For 7 crystals that contain germanium we compute the density, mean nearest-neighbour distance and formation energy with LDA, using CP2K 2026.2, and collect the results in the table below.

```
crystal             density (g/cm³)  mean nearest-neighbour distance (Å)  formation energy (eV/atom)
Si5Ge (I-4m2)                  2.96                               2.3413                       0.007
Ge11Sn5 (P3m1)                 5.74                               2.5033                       0.074
Ge3Sn4C (Amm2)                 6.11                               2.3931                       0.417
Ge2SnSe3 (P3m1)                6.07                               2.7100                      -0.269
ZrSiGeSnO8 (Imm2)              5.93                               1.8459                      -2.537
Si3Ge3N8 (Pm)                  4.45                               1.7472                      -0.974
ScInGe2Te5 (P-3m1)             6.32                               2.8327                      -0.450
```

Among these crystals, ScInGe2Te5 has the highest density, 6.32 g/cm³, and Si5Ge the lowest, 2.96 g/cm³. The density and the mean nearest-neighbour distance largely move together: where the density is higher, the mean nearest-neighbour distance is usually larger too.

One exception concerns Ge3Sn4C and Ge11Sn5: Ge3Sn4C has the higher density, 6.11 g/cm³ compared with 5.74 g/cm³, but its mean nearest-neighbour distance, 2.3931 Å, is smaller than the 2.5033 Å of Ge11Sn5. A mean density of 4.45 g/cm³ characterizes the 3 crystals that contain silicon, compared with 6.06 g/cm³ for the others.